Below are calculated values of the volume per atom, density and formation energy for 11 crystals of four elements. The method throughout was rVV10, run in the unnamed plane-wave code. Mean atomic masses are worked out from the formulae alone and are not part of the computed results.

| crystal | volume per atom (Å³) | density (g/cm³) | mean atomic mass (u) | formation energy (eV/atom) |
|---|---|---|---|---|
| FePtH4O4 (P2/m) | 9.07 | 5.8 | 32 | -0.6963 |
| Ge4NClF4 (Cm) | 20.18 | 3.4 | 42 | -1.3884 |
| Nb2Si3Sn2C3 (P3m1) | 15.82 | 5.7 | 54 | 0.3812 |
| VPtSnS6 (Cm) | 20.42 | 5.0 | 62 | -0.5885 |
| WMo3SeS7 (Cm) | 18.91 | 5.7 | 65 | -0.9046 |
| NbWSe2S2 (Pm) | 20.78 | 6.6 | 83 | -0.8223 |
| ZnSb2P2I2 (R3m) | 30.47 | 4.9 | 89 | -0.1012 |
| GaGe2BiSe5 (P3m1) | 25.13 | 6.0 | 91 | -0.3118 |
| Mo2Te2SeS (Cm) | 23.16 | 6.7 | 93 | -0.4543 |
| YPbI2N (P-6m2) | 30.05 | 6.2 | 113 | -0.8385 |
| InGeBi3Te7 (P3m1) | 34.07 | 6.9 | 142 | -0.2019 |

Volume per atom and mean atomic mass broadly go together here: a larger volume per atom usually comes with a higher mean atomic mass. Compare ZnSb2P2I2 and Mo2Te2SeS. Although ZnSb2P2I2 has the larger volume per atom (30.47 Å³, with 23.16 Å³ for Mo2Te2SeS), its mean atomic mass is lower, at 89 u against 93 u. The volume per atom is largest for InGeBi3Te7 (34.07 Å³) and smallest for FePtH4O4 (9.07 Å³).